**Calculated ionisation energy and electron affinity of sheets that contain selenium**

For 12 sheets that contain selenium, the ionisation energy and electron affinity were calculated with HSE06. The program used was VASP 6.6.1. The table below shows the results. The structures used here are not relaxed with the same method. They were relaxed earlier with PBE+D3(BJ).

\begin{tabular}{lrrr}
\hline
crystal & form & ionisation energy (eV) & electron affinity (eV) \\
\hline
TiSe2 & single layer & 6.66 & 5.27 \\
Bi2Se3 & turned 180°, Se over Se & 6.08 & 4.89 \\
ZrSe2 & 4 layers & 5.95 & 5.10 \\
ZrHfSe4 & 4 layers & 5.93 & 5.04 \\
HfSe2 & 4 layers & 5.93 & 4.90 \\
InSe & 4 layers & 5.86 & 3.88 \\
PtSe2 & turned 180°, Se over Se & 5.85 & 4.40 \\
Sb2TeSe2 & single layer & 5.75 & 4.52 \\
BiSbTeSe2 & 2 layers & 5.73 & 4.65 \\
GaSe & 4 layers & 5.66 & 3.67 \\
BiSbTe2Se & single layer & 5.42 & 4.23 \\
Sb2Te2Se & single layer & 5.12 & 4.14 \\
\hline
\end{tabular}

The largest electron affinity in the table belongs to TiSe2 (5.27 eV), and the smallest to GaSe (3.67 eV). When the crystals are compared by electron affinity, those with a larger electron affinity mostly also have a higher ionisation energy. BiSbTeSe2 and InSe do not follow this tendency. BiSbTeSe2 has the larger electron affinity (4.65 eV against 3.88 eV), but its ionisation energy is lower (5.73 eV against 5.86 eV).